### A computational survey of Poisson's ratio, transverse speed of sound and density in crystals of space group Cm

For 14 crystals of space group Cm, the Poisson's ratio, transverse speed of sound and density given below were computed with UPET 0.3.1 at the PET-OMat-S+D3(BJ) level.

```
crystal         Poisson's ratio  transverse speed of sound (km/s)  density (g/cm³)
Hg4Te3Se                  0.370                             1.196            7.773
Bi3SbTe5S                 0.291                             1.542            7.294
InBi2SbTe3Se3             0.301                             1.549            7.131
YSc2In3N6                 0.250                             3.982            6.714
Sc5GaInN7                 0.241                             4.828            5.363
ZnAlCuSe3                 0.324                             2.325            4.990
MgZn2Al3Sb3Te3            0.293                             2.243            4.629
In4B3P7                   0.266                             3.317            4.575
AlGa4AsP4                 0.250                             3.430            4.051
Ti2NbVO8                  0.349                             3.775            4.014
AlGa2P2N                  0.250                             3.870            4.000
ZrTi2VO8                  0.367                             3.440            3.979
Si7SnC8                   0.181                             6.471            3.911
Al6SbAs3P2                0.278                             3.332            3.459
```

Of all entries, Hg4Te3Se shows the highest Poisson's ratio, 0.370, whereas the Poisson's ratio of Si7SnC8, 0.181, is the lowest. The data indicate an inverse tendency: where the Poisson's ratio is higher, the transverse speed of sound is mostly lower. One departure from the trend concerns ZrTi2VO8 and Bi3SbTe5S: the Poisson's ratio of ZrTi2VO8 is higher (0.367 versus 0.291), yet its transverse speed of sound (3.440 km/s) is higher than that of Bi3SbTe5S (1.542 km/s). Averaged over the 3 crystals that contain selenium, the Poisson's ratio is 0.332. The other crystals average 0.274. Hg4Te3Se and ZrTi2VO8 are almost identical in Poisson's ratio, with 0.370 and 0.367, but differ markedly in transverse speed of sound: 1.196 km/s against 3.440 km/s.